Results: band gap, volume per atom and static permittivity of crystals that contain tellurium

The values of band gap, volume per atom and static permittivity shown here for 11 crystals that contain tellurium come from r2SCAN calculations carried out in the unnamed code. The mean atomic mass depends only on the formula, so it is not an outcome of the calculations.

| crystal | structure | band gap (eV) | volume per atom (Å³) | mean atomic mass (u) | static relative permittivity |
|---|---|---|---|---|---|
| Li2Te | antifluorite | 2.94 | 23.02 | 47 | 8.1 |
| Mg3Be2CdTe6 | Cm | 2.71 | 29.96 | 81 | 8.4 |
| Be5CdTe6 | P31m | 2.39 | 24.43 | 77 | 8.7 |
| Mg2TeS | P3m1 | 2.15 | 27.84 | 52 | 7.3 |
| Ga2TeSe2 | I4_1md | 2.12 | 29.17 | 85 | 8.8 |
| In2TeS2 | I4_1md | 1.99 | 32.22 | 84 | 8.1 |
| ZnTe | P6_3mc | 1.79 | 28.60 | 96 | 10.4 |
| MgCdTeS | Cm | 1.72 | 28.63 | 74 | 8.6 |
| ZnAlSbTe | R3m | 1.62 | 29.04 | 85 | 11.2 |
| Al2Te5 | I4/m | 1.50 | 33.22 | 99 | 19.2 |
| Zn2TeS | P-4m2 | 1.42 | 23.84 | 73 | 10.0 |

A higher mean atomic mass tends to go with a higher static permittivity, although not in every case. Comparing In2TeS2 and Zn2TeS shows an exception. The mean atomic mass is higher for In2TeS2 (84 u) than for Zn2TeS (73 u). The static permittivity, however, is lower for In2TeS2 (8.1) than for Zn2TeS (10.0).